Volume per atom and formation energy, crystals of space group R3m

Volume per atom and formation energy were calculated for 9 crystals of space group R3m with PET-OMat-S in UPET and are collected below. Mean atomic mass is not a calculated result. It follows from the formula.

<table>
<tr><th>crystal</th><th>mean atomic mass (u)</th><th>volume per atom (Å³)</th><th>formation energy (eV/atom)</th></tr>
<tr><td>KYTeS</td><td>72</td><td>30.79</td><td>-1.634</td></tr>
<tr><td>In5AsP4</td><td>77</td><td>27.07</td><td>-0.227</td></tr>
<tr><td>MgCd3Te4</td><td>109</td><td>35.89</td><td>-0.567</td></tr>
<tr><td>LiBS2</td><td>20</td><td>15.28</td><td>-0.541</td></tr>
<tr><td>KCrSe2</td><td>62</td><td>24.05</td><td>-0.824</td></tr>
<tr><td>TaVCN</td><td>64</td><td>10.14</td><td>-0.804</td></tr>
<tr><td>ZrSi3Ge3C</td><td>51</td><td>19.01</td><td>0.195</td></tr>
<tr><td>SiGe3PbC5</td><td>51</td><td>13.06</td><td>0.585</td></tr>
<tr><td>GaIn6As6N</td><td>87</td><td>27.18</td><td>-0.049</td></tr>
</table>

- The largest volume per atom belongs to MgCd3Te4 (35.89 Å³) and the smallest to TaVCN (10.14 Å³).
- In most rows a higher mean atomic mass goes with a larger volume per atom.
- Exception: TaVCN has the higher mean atomic mass (64 u vs 51 u for ZrSi3Ge3C), but its volume per atom is smaller (10.14 Å³ vs 19.01 Å³).
- Averaged over the 3 crystals that contain carbon, the volume per atom is 14.07 Å³. Over the rest it is 26.71 Å³.

The results do not establish that all these crystals can be prepared. Several may exist only on paper.